Calculations with optB88-vdW in CP2K gave density, band gap and mean nearest-neighbour distance for 12 crystals that contain oxygen. The table collects the results.

| crystal | structure | density (g/cm³) | band gap (eV) | mean nearest-neighbour distance (Å) |
|---|---|---|---|---|
| MoO3 | Ama2 | 3.89 | 2.10 | 1.761 |
| Si3GeO8 | P2/m | 4.67 | 3.46 | 1.803 |
| K3NaS2O8 | P-3m1 | 2.72 | 5.54 | 1.812 |
| Si2GeSnO8 | Imm2 | 5.40 | 2.19 | 1.819 |
| Si3SnO8 | C2/m | 5.06 | 3.04 | 1.820 |
| ScGaO3 | R3c | 4.93 | 3.53 | 1.975 |
| ZrO2 | Pbcn | 5.46 | 4.25 | 2.049 |
| LaAlO3 | cubic perovskite | 6.42 | 3.35 | 2.063 |
| HfSnO3 | R-3 | 6.53 | 2.49 | 2.100 |
| Sr2MoO4 | I4/mmm | 5.53 | 0.00 | 2.149 |
| SnO2 | fluorite | 7.20 | 0.00 | 2.243 |
| SrO | rock salt | 4.96 | 3.31 | 2.589 |

The table shows a tendency. As the mean nearest-neighbour distance grows, the density mostly grows as well. The tendency fails for SrO and LaAlO3. The mean nearest-neighbour distance is 2.589 Å for SrO and 2.063 Å for LaAlO3. The density is 4.96 g/cm³ for SrO and 6.42 g/cm³ for LaAlO3, so that of SrO is lower. The mean nearest-neighbour distance hardly separates K3NaS2O8 (1.812 Å) from Si2GeSnO8 (1.819 Å). The density does, at 2.72 g/cm³ against 5.40 g/cm³.